## Band gaps of crystals that contain selenium

Calculations with PBEsol in FLEUR MaX-R8.1 provide the band gaps of 8 crystals that contain selenium, which are given in the table below. All structures were first relaxed with PBE+D3(BJ), and the calculations were then performed on them. The mean atomic mass follows from the formula and is therefore not a calculated result.

| crystal | structure | band gap (eV) | mean atomic mass (u) |
|---|---|---|---|
| WSeS | P6_3mc | 0.765 | 98 |
| W2SeS3 | P-3m1 | 0.637 | 90 |
| HfPtSe2S2 | P2/m | 0.401 | 99 |
| Hf2SeS3 | P3m1 | 0.387 | 89 |
| Zr2SeS3 | P3m1 | 0.319 | 60 |
| Ti2SeS3 | P3m1 | 0.000 | 45 |
| ReTeSe | P6_3mc | 0.000 | 131 |
| Bi3TeSe2 | P-3m1 | 0.000 | 152 |

The band gap increases at every step of the series Ti2SeS3 0.000 eV, Zr2SeS3 0.319 eV, Hf2SeS3 0.387 eV, in which one element is replaced by the next one down its group. The band gap does not follow the mean atomic mass in any evident way here. Although the mean atomic mass is almost equal for WSeS (98 u) and HfPtSe2S2 (99 u), the band gap differs markedly, at 0.765 eV against 0.401 eV.